Calculations with r2SCAN+D3(BJ) in the unnamed code provide the density, mean nearest-neighbour distance and band gap of the 17 crystals that contain tellurium gathered in the table below. The mean atomic mass is listed alongside the calculated values, although it follows simply from the composition given by the formula.

<table>
<tr><th>crystal</th><th>density (g/cm³)</th><th>mean nearest-neighbour distance (Å)</th><th>band gap (eV)</th><th>mean atomic mass (u)</th></tr>
<tr><td>TeH3C4 (P2_1/c)</td><td>2.763</td><td>1.242</td><td>2.113</td><td>22.33</td></tr>
<tr><td>TeSe11 (C2)</td><td>4.983</td><td>2.403</td><td>0.970</td><td>83.02</td></tr>
<tr><td>TiVW2Te3S5 (Cm)</td><td>6.755</td><td>2.461</td><td>0.000</td><td>84.13</td></tr>
<tr><td>Te2C (Pnma)</td><td>4.243</td><td>1.906</td><td>0.883</td><td>89.07</td></tr>
<tr><td>TiMoTe2Se2 (P3m1)</td><td>6.466</td><td>2.610</td><td>0.000</td><td>92.83</td></tr>
<tr><td>SiTe2 (CdI2 type)</td><td>5.649</td><td>2.709</td><td>0.000</td><td>94.43</td></tr>
<tr><td>Al2Bi2Te3S3 (Pm)</td><td>5.903</td><td>2.619</td><td>0.678</td><td>95.09</td></tr>
<tr><td>Zn5CdTe5Se (P3m1)</td><td>5.692</td><td>2.604</td><td>0.930</td><td>96.36</td></tr>
<tr><td>ZrWTe2S2 (P-6m2)</td><td>6.898</td><td>2.652</td><td>0.000</td><td>99.06</td></tr>
<tr><td>MoTeSe (R3m)</td><td>7.352</td><td>2.596</td><td>0.818</td><td>100.84</td></tr>
<tr><td>Zn3Hg3TeSe3S2 (P31m)</td><td>6.737</td><td>2.465</td><td>0.433</td><td>102.21</td></tr>
<tr><td>SrTe (rock salt)</td><td>4.833</td><td>3.331</td><td>2.122</td><td>107.61</td></tr>
<tr><td>Ga2Te5 (C2/m)</td><td>5.752</td><td>2.663</td><td>0.545</td><td>111.06</td></tr>
<tr><td>ZrHfTe2Se2 (P2/m)</td><td>6.658</td><td>2.743</td><td>0.000</td><td>113.81</td></tr>
<tr><td>Sb2Te3 (C2/m)</td><td>6.258</td><td>2.846</td><td>0.364</td><td>125.26</td></tr>
<tr><td>PtTeSe (P-3m1)</td><td>9.886</td><td>2.613</td><td>0.000</td><td>133.88</td></tr>
<tr><td>ZnHg4Te4Se (R3m)</td><td>7.496</td><td>2.719</td><td>0.000</td><td>145.71</td></tr>
</table>

The band gap broadly moves against the density, so that crystals whose density is higher tend to have a band gap that is smaller. The tendency does not hold everywhere. Compared with SiTe2, MoTeSe has the higher density (7.352 g/cm³ against 5.649 g/cm³) but a band gap that is larger, 0.818 eV against 0.000 eV. SiTe2 and Zn5CdTe5Se have nearly the same density, 5.649 g/cm³ and 5.692 g/cm³, but their band gaps differ clearly, at 0.000 eV and 0.930 eV.